**Crystals that contain oxygen and their calculated band gaps**

Calculations with HSEsol in the unnamed plane-wave code give the band gaps for the 17 crystals that contain oxygen in the table below. The atomic positions and cell shapes come from an earlier relaxation with rVV10. Unlike the other columns, the mean atomic mass needs no calculation of this kind, since the formula alone fixes it.

| crystal | band gap (eV) | mean atomic mass (u) |
|---|---|---|
| Ge2Sb2O5 (P-3m1) | 0.00 | 52.1 |
| WTe3O12 (Pmm2) | 0.00 | 47.4 |
| TiSnPb2O6 (P4mm) | 2.24 | 67.7 |
| MgWGe2O5 (P3m1) | 0.00 | 48.2 |
| In2Ge2O5 (P-3m1) | 1.01 | 50.5 |
| Sr2TiSnO6 (P4/mmm) | 3.29 | 43.8 |
| Lu2Ge2O5 (P-3m1) | 1.46 | 63.9 |
| WMoO6 (P2_1/m) | 2.47 | 47.0 |
| Sn2Sb2O5 (P-3m1) | 0.00 | 62.3 |
| ZnGeO2 (P4/nmm) | 2.43 | 42.5 |
| CrMoO6 (P2_1/m) | 2.69 | 30.5 |
| WO2 (R3m) | 1.55 | 71.9 |
| Hg2TeO3 (Pma2) | 2.81 | 96.1 |
| SnO (Pmn2_1) | 2.12 | 67.4 |
| SnO (Cmce) | 2.06 | 67.4 |
| ReMoO6 (P2_1/m) | 0.00 | 47.3 |
| PbO (Pmn2_1) | 2.45 | 111.6 |

With band gaps of 2.47 eV and 2.45 eV, WMoO6 and PbO are almost alike in this respect, yet the mean atomic mass is 47.0 u for the one and 111.6 u for the other. In this table, the band gap and the mean atomic mass show no clear relation to each other.

Whether all of these crystals can be made is not something these calculations reveal. Some exist only on paper.